# The Debye temperature, shear modulus and longitudinal speed of sound of crystals of 5 elements

For 12 crystals of 5 elements I calculated the Debye temperature, shear modulus and longitudinal speed of sound with PET-OMat-S, using UPET 0.3.1, and the following table sets out the results.

```
crystal               elastic Debye temperature (K)  shear modulus (GPa)  longitudinal speed of sound (km/s)
Sc6Al3Ga2InN12 (P-1)                          714.8                  113                               8.361
HfTi2Nb2C2N3 (Imm2)                           644.1                  149                               7.614
HfTaNbVO8 (Cmm2)                              497.7                   85                               6.571
CeYZn2Cu2P4 (Pc)                              334.9                   39                               4.951
TiZnCu2Se2S2 (Aem2)                           231.9                   17                               4.351
Ga4Ag2As2SeS3 (C2)                            264.5                   25                               4.309
AlGaIn2Sb2As2 (Pmm2)                          242.5                   26                               4.035
NaLiTaNbS6 (R3)                               238.8                   15                               3.855
In8CdHgSb8Se2 (Cm)                            174.8                   16                               3.307
CdAg2SnTe2Se2 (Aem2)                          147.5                   11                               3.051
AlGa2In3Te4S4 (Pm)                            126.1                    6                               2.986
Hf2Sn2Te3Se4S (P1)                            105.0                    6                               1.867
```

Of the crystals in the table, Sc6Al3Ga2InN12 has the highest longitudinal speed of sound (8.361 km/s) and Hf2Sn2Te3Se4S the lowest (1.867 km/s). As a rough rule, the higher the longitudinal speed of sound, the higher the Debye temperature, with some exceptions. Not every pair fits. For TiZnCu2Se2S2 and AlGaIn2Sb2As2 the longitudinal speed of sound is 4.351 km/s and 4.035 km/s, the Debye temperature 231.9 K and 242.5 K, so TiZnCu2Se2S2 has the lower Debye temperature in spite of its higher longitudinal speed of sound.